## Calculated Debye temperature, elastic constant C11 and Young's modulus of crystals that contain oxygen

Calculations with SevenNet-l3i5 in SevenNet give the Debye temperature, elastic constant C11 and Young's modulus for the 14 crystals that contain oxygen in the table below.

| crystal | structure | elastic Debye temperature (K) | C11 (GPa) | Young's modulus (GPa) |
|---|---|---|---|---|
| ReW3O12 | P4/mmm | 562.1 | 587.45 | 293 |
| Al2O3 | R-3c | 969.6 | 438.69 | 352 |
| ScTaSi2O8 | I-4m2 | 655.4 | 402.19 | 262 |
| ZrNbO4 | R-3m | 501.0 | 330.10 | 188 |
| AlCoO3 | cubic perovskite | 508.5 | 290.75 | 134 |
| Ba2HfTiO6 | Fm-3m | 502.8 | 282.57 | 238 |
| MgSnO3 | R32 | 530.9 | 249.78 | 184 |
| Ba2TiMnO6 | Fm-3m | 542.9 | 242.92 | 226 |
| Sc3AlCd2O8 | R-3m | 484.6 | 240.84 | 146 |
| ZnIn2O4 | spinel | 419.9 | 200.65 | 151 |
| HfTi2Pb3O9 | P4mm | 244.1 | 194.02 | 67 |
| MgIn4CdO8 | F-43m | 392.8 | 181.74 | 132 |
| Sr3LiSbO6 | R-3c | 408.6 | 158.70 | 117 |
| SiO2 | P3_221 | 552.3 | 80.14 | 85 |

The Young's modulus ranges from 67 GPa for HfTi2Pb3O9 up to 352 GPa for Al2O3. In most of the table, the Young's modulus grows with the elastic constant C11, so that a higher elastic constant C11 tends to come with a higher Young's modulus. AlCoO3 and Ba2TiMnO6 go against the tendency. Although the elastic constant C11 of AlCoO3 is higher (290.75 GPa versus 242.92 GPa), its Young's modulus is lower than that of Ba2TiMnO6 (134 GPa versus 226 GPa).